We calculated band gap, electron affinity and ionisation energy for 8 films with (100) faces that contain oxygen. The method was PBEsol and the program was GPAW 26.7.0. The results are collected in the table below. Before these calculations, each structure had been relaxed with PBE.

<table>
<tr><th>crystal</th><th>crystal structure</th><th>film</th><th>band gap (eV)</th><th>electron affinity (eV)</th><th>ionisation energy (eV)</th></tr>
<tr><td>ZnSO4(100)</td><td>I-4</td><td>5.0 Å</td><td>4.320</td><td>3.619</td><td>7.939</td></tr>
<tr><td>SiGeO4(100)</td><td>P-42_1m</td><td>4.4 Å</td><td>3.687</td><td>4.181</td><td>7.868</td></tr>
<tr><td>HfTiO4(100)</td><td>P-42_1m</td><td>9.5 Å</td><td>2.832</td><td>4.759</td><td>7.591</td></tr>
<tr><td>CdSO4(100)</td><td>Pmn2_1</td><td>13.2 Å</td><td>2.538</td><td>4.925</td><td>7.463</td></tr>
<tr><td>ZrHfO4(100)</td><td>I-4m2</td><td>4.0 Å</td><td>4.417</td><td>2.974</td><td>7.391</td></tr>
<tr><td>YTaO4(100)</td><td>I-4m2</td><td>8.0 Å</td><td>3.510</td><td>3.104</td><td>6.613</td></tr>
<tr><td>ZrO2(100)</td><td>P4_2/nmc</td><td>5.4 Å</td><td>2.626</td><td>2.382</td><td>5.008</td></tr>
<tr><td>CaHfTeO2(100)</td><td>I4mm</td><td>7.6 Å</td><td>1.044</td><td>1.991</td><td>3.035</td></tr>
</table>

Most crystals with a larger electron affinity also have a higher ionisation energy. This is a tendency, not a strict rule. CdSO4(100) and ZnSO4(100) go against this tendency. CdSO4(100) has the larger electron affinity of the two (4.925 eV and 3.619 eV), but its ionisation energy of 7.463 eV is lower than that of ZnSO4(100), which is 7.939 eV. Of all the crystals here, CdSO4(100) has the largest electron affinity, with 4.925 eV. The smallest electron affinity is found for CaHfTeO2(100), with 1.991 eV.